# Computed density, elastic constant C33, elastic constant C44 and formation energy: crystals that contain platinum

The table lists density, elastic constant C33, elastic constant C44 and formation energy for 14 crystals that contain platinum, calculated with SevenNet-l3i5 in SevenNet 0.13.0.

```
crystal             density (g/cm³)  C33 (GPa)  C44 (GPa)  formation energy (eV/atom)
PtRhIr2 (I4/mmm)              19.18     397.09     127.69                       0.008
CoNi6Pt (P4/mmm)              10.94     301.20     110.59                      −0.015
NiPtRu2 (P4/mmm)              13.81     329.25      95.79                       0.112
Fe3NiPtRu (P4mm)              11.37     384.64      92.52                      −0.064
Nb3AlPtW3 (R3)                13.07     274.08      85.14                      −0.224
CoNi3Pt2Si6 (P4mm)             8.78     304.01      69.53                      −0.467
Ti2PtRh (P4/mmm)              10.46     271.97      48.81                      −0.831
CoCu2Pt (R3m)                 12.43     296.40      46.70                       0.033
Al3NiPt (P3m1)                 7.40     267.06      42.91                      −0.838
Ni3PtSi2Ge2 (P4mm)             8.91     304.54      39.10                      −0.335
Al5Ni2Cu2Pt (P3m1)             6.62     212.05      28.32                      −0.510
Co2NiPtSi8 (R3m)               6.05     209.57      28.11                      −0.463
PdPtSi (P6_3/mmc)             12.48     180.73      17.91                      −0.455
Ga2PtRh (P4/mmm)              12.24     223.73      12.70                      −0.591
```

Where the elastic constant C44 is higher, the elastic constant C33 is usually higher too. An exception: Nb3AlPtW3 has a higher elastic constant C44 than Ni3PtSi2Ge2 (85.14 GPa against 39.10 GPa), while its elastic constant C33 is lower (274.08 GPa against 304.54 GPa). The elastic constant C33 is highest for PtRhIr2, at 397.09 GPa, and lowest for PdPtSi, at 180.73 GPa.